# Band gap and ionisation energy of films with (001) faces that contain germanium

The table lists the band gap and ionisation energy of 11 films with (001) faces that contain germanium, calculated with HSE06@PBE in GPAW. The calculations used structures that had previously been relaxed with PBE.

```
crystal          crystal structure                     film  band gap (eV)  ionisation energy (eV)
HfGeO4(001)                 I4_1/a                   10.6 Å           5.35                    8.85
SiGeO4(001)                 P2_1/c                    7.1 Å           4.87                    8.54
MgGeO3(001)                   C2/m                   17.8 Å           4.10                    8.38
SiGeN2O(001)                  P2_1                    9.7 Å           3.96                    7.42
Al4GeO8(001)                  C2/m                   22.8 Å           3.69                    7.94
K2Au2GeSe4(001)               Fddd                   11.8 Å           2.33                    5.55
Si4Ge(001)                    C2/m          8.3 Å, H-capped           2.18                    5.44
Ge(001)                   P4_32_12          7.1 Å, H-capped           2.04                    5.51
SiGe(001)                     Pmma         11.2 Å, H-capped           1.78                    5.16
Si3Ge(001)                    C2/m         20.0 Å, H-capped           1.39                    4.93
ZrGeSeO3(001)                    –  11 Å, Se at the surface           1.19                    5.20
```

Crystals with a higher ionisation energy tend to have a larger band gap as well. The tendency does not hold for Al4GeO8(001) and SiGeN2O(001). Although Al4GeO8(001) has a higher ionisation energy, 7.94 eV compared with 7.42 eV, its band gap of 3.69 eV is smaller than the 3.96 eV of SiGeN2O(001). The 6 crystals that contain oxygen have a mean band gap of 3.86 eV, compared with 1.94 eV for the others.